The table below lists the effective hole mass and band gap of 12 crystals that contain magnesium, all calculated with PBEsol in Quantum ESPRESSO.

```
crystal            hole mass (mₑ)  band gap (eV)
Mg6Te4SeS (C2/m)             0.47            0.4
MgZn3CdTe5 (R3m)             0.26            0.9
MgZnGa2In2O8 (Pm)            1.85            1.6
BaMgTi2O6 (R3m)              1.38            2.6
Mg3ZnSe4 (P3m1)              0.42            1.9
Mg4ZnO5 (C2/m)               1.22            3.5
MgZn5Se6 (Pmm2)              0.26            1.4
MgCd4Se4S (Imm2)             0.23            0.8
La2MgSiO6 (R-3)              1.77            4.0
Mg3Zn5O8 (Cm)                0.71            1.5
MgZn8CdSe10 (Pm)             0.26            1.1
MgCd2Te3 (I-4m2)             0.23            1.1
```

Now compare band gap with effective hole mass. On the whole, the crystals with a larger band gap are also the ones whose effective hole mass is larger. A departure from this is found for MgCd2Te3 and Mg6Te4SeS. Although the band gap of MgCd2Te3 is larger (1.1 eV versus 0.4 eV), its effective hole mass is smaller (0.23 mₑ versus 0.47 mₑ).